For 14 crystals of space group P-4m2 that contain nitrogen, I computed the lattice parameter a and formation energy with VASP 6.6.1 at the LDA level, and the results are collected in the following table. The mean atomic mass follows directly from the formula and does not depend on the calculations.

| crystal | mean atomic mass (u) | a (Å) | formation energy (eV/atom) |
|---|---|---|---|
| RbGaCuN2 | 49.35 | 3.662 | 0.0479 |
| AlGaIn2N4 | 47.80 | 3.291 | -0.6761 |
| RbScCuN2 | 44.40 | 3.778 | -0.6507 |
| RbYCuN2 | 53.19 | 3.997 | -0.4522 |
| B2PN | 16.65 | 2.868 | -0.4840 |
| GaAlN2 | 31.18 | 3.120 | -1.2628 |
| AlBN2 | 16.45 | 2.778 | -1.3204 |
| Al2PN | 24.74 | 3.456 | -0.8799 |
| In2PN | 68.66 | 3.813 | -0.0519 |
| In2SbN | 91.35 | 4.014 | 0.1327 |
| Ga2PN | 46.11 | 3.493 | -0.3659 |
| RbInCuN2 | 58.37 | 3.870 | 0.2836 |
| InBN2 | 38.41 | 2.896 | -0.3029 |
| AlGa2AsN4 | 37.17 | 3.188 | -0.5140 |

Among these crystals, the formation energy reaches its maximum of 0.2836 eV/atom for RbInCuN2 and its minimum of -1.3204 eV/atom for AlBN2. Where one crystal has a higher formation energy than another, its mean atomic mass is in most cases higher too. B2PN does not fit this tendency: its formation energy is higher than that of AlGaIn2N4 (-0.4840 eV/atom against -0.6761 eV/atom), yet its mean atomic mass is lower (16.65 u against 47.80 u).